# Computed values of net spin moments per atom for crystals that contain sulfur

Calculated values of the net spin moments per atom are given below for 10 crystals that contain sulfur. They were obtained with LDA, using VASP 6.6.1. The structures used here had previously been relaxed with PBE+D3(BJ). The mean atomic mass given in the table is not a result of the calculations but follows directly from the formula.

```
crystal,net moment per atom (μB),mean atomic mass (u)
HfVS4 (P2/m),0.14,60
VWTe2S2 (P3m1),0.11,92
VMoTe2S2 (P3m1),0.10,78
Hf3VS8 (P2/m),0.08,70
VW3Te4S4 (P3m1),0.06,103
Nb3VS8 (Pmm2),0.05,49
NbReMo2S8 (P-6m2),0.00,61
Ti2ReWS8 (P-6m2),0.00,60
ReWTeS3 (P3m1),0.00,99
ReTeS (P-6m2),0.00,115
```

The 4 crystals that contain rhenium have a mean net spin moment per atom of 0.00 μB, while the mean for the remaining crystals is 0.09 μB. When the entries are compared, no systematic connection is found between the net spin moment per atom and the mean atomic mass.